### Crystals of three elements, calculated minimum direct gaps

The following table gives minimum direct gaps for 10 crystals of three elements. These are calculated values, obtained with GPAW 26.7.0 at the r2SCAN+D3(BJ) level. The geometries used here are those obtained from an earlier relaxation with PBE. The mean atomic mass is derived from the formula, not from the calculations.

| crystal | structure | minimum direct gap (eV) | mean atomic mass (u) |
|---|---|---|---|
| ZnCd3Te4 | P-43m | 1.1 | 114.1 |
| ZnHgSe2 | P3m1 | 0.2 | 106.0 |
| InAlSb2 | P3m1 | 0.7 | 96.3 |
| ZnCd3Se4 | P-43m | 1.1 | 89.8 |
| ZnIn2Se4 | I-4 | 1.4 | 87.3 |
| GaBiO3 | R-3c | 2.9 | 65.3 |
| MgSnN2 | P-4m2 | 1.2 | 42.8 |
| SiTeO4 | Cmmm | 1.2 | 36.6 |
| Si5GeC6 | P3m1 | 3.6 | 23.8 |
| Na2HCl | R-3m | 4.6 | 20.6 |

Crystals whose mean atomic mass is higher mostly show a smaller minimum direct gap. Compare GaBiO3 with SiTeO4: mean atomic mass 65.3 u against 36.6 u, minimum direct gap 2.9 eV against 1.2 eV. Here the higher mean atomic mass comes with a larger minimum direct gap, contrary to the tendency. The minimum direct gap ranges from 0.2 eV for ZnHgSe2 to 4.6 eV for Na2HCl. Splitting the table, the 4 crystals that contain zinc give a mean minimum direct gap of 1.0 eV and the others 2.4 eV.